## Table of maximum shift of a host atom and gap between filled and empty levels for point defects in crystals that contain sulfur

In the table I have put together the maximum shift of a host atom and gap between filled and empty levels of 15 point defects in crystals that contain sulfur. I calculated every value myself in VASP at the r2SCAN level.

| crystal | crystal structure | defect | max. shift of a host atom (Å) | gap between filled and empty levels (eV) |
|---|---|---|---|---|
| CdZnS2 | P3m1 | Li interstitial, cell of 37 atoms | 0.148 | 0.00 |
| MgCdS2 | P3m1 | Mg vacancy, cell of 35 atoms | 0.132 | 0.00 |
| HfSn3S8 | R-3m | Sn-on-S antisite (next to 3 Sn), cell of 24 atoms | 0.471 | 0.00 |
| Li2S | antifluorite | Li vacancy, cell of 47 atoms | 0.176 | 0.00 |
| Na6AsPS8 | P-4 | Na vacancy (site 3 of 4), cell of 31 atoms | 0.316 | 0.00 |
| Zr3HfSi4S4 | I4mm | Zr vacancy (site 2 of 2), cell of 23 atoms | 0.124 | 0.00 |
| K2Sb4S7 | C2/c | Sb-on-K antisite, cell of 26 atoms | 0.600 | 0.00 |
| Zn2Hg2SeS3 | P3m1 | Zn-on-Hg antisite (next to 1 S and 3 Se), cell of 32 atoms | 0.275 | 0.33 |
| VSO5 | P4/n | H interstitial, cell of 29 atoms | 0.251 | 0.66 |
| PtSnSeS3 | Ima2 | S-on-Pt antisite, cell of 24 atoms | 0.165 | 0.72 |
| ZnHgS2 | P3m1 | Hg-on-Zn antisite, cell of 36 atoms | 0.189 | 0.74 |
| MgGeCS | Pmm2 | S-on-Ge antisite, cell of 32 atoms | 0.405 | 0.75 |
| Y2ZnS4 | spinel | S vacancy, cell of 27 atoms | 1.189 | 1.17 |
| MgZn3Se2S2 | P3m1 | Zn-on-Mg antisite, cell of 32 atoms | 0.073 | 2.07 |
| Mg8TeSe3S4 | P3m1 | Te interstitial, cell of 49 atoms | 1.772 | 2.24 |

I could not find any clear relation between the gap between filled and empty levels and the maximum shift of a host atom in this table. The maximum shift of a host atom ranges from 0.073 Å for the Zn-on-Mg antisite in MgZn3Se2S2 to 1.772 Å for the Te interstitial in Mg8TeSe3S4.